All values in the table are calculated. They cover the gap between filled and empty levels and maximum atomic spin moment of 12 point defects in crystals that contain lithium and come from HSE06@PBE runs in GPAW 26.7.0. All structures were relaxed with PBE before these calculations.

```
crystal,crystal structure,defect,gap between filled and empty levels (eV),max. spin moment of an atom (μB)
LiTaO3,R3c,"Ta-on-Li antisite, cell of 40 atoms",0.9,0.7
LiF,I4/mmm,"Zn-doped, +0.5% biaxial strain in the (001) plane, cell of 32 atoms",1.2,0.4
LiCl,wurtzite,"Se-doped, cell of 36 atoms",1.8,0.3
Li2Si2O5,Ccc2,"B-doped, cell of 36 atoms",1.9,0.3
Li2PdO2,Immm,"F-doped, cell of 45 atoms",1.1,0.3
Li2MgPbP2O8,P-3,12.5% N,1.8,0.3
Li8HfO6,R-3,16.7% N,1.9,0.3
NaLiSi2Ge2N6,Cm,5.56% C,2.3,0.2
Li2TaNbO6,R3,"As-doped, cell of 40 atoms",1.6,0.2
LiAlW2O8,P2,"Al interstitial, cell of 25 atoms",0.8,0.2
Li2CdSnS4,Pmn2_1,"Cl-doped, cell of 32 atoms",0.9,0.2
CsLiH4SO5,Cm,"H vacancy (site 2 of 3), cell of 23 atoms",1.1,0.2
```

The largest gap between filled and empty levels belongs to NaLiSi2Ge2N6 with 5.56% C (2.3 eV), the smallest gap between filled and empty levels to the Al interstitial in LiAlW2O8 (0.8 eV). The maximum atomic spin moment and the gap between filled and empty levels do not appear to be related here in any clear way.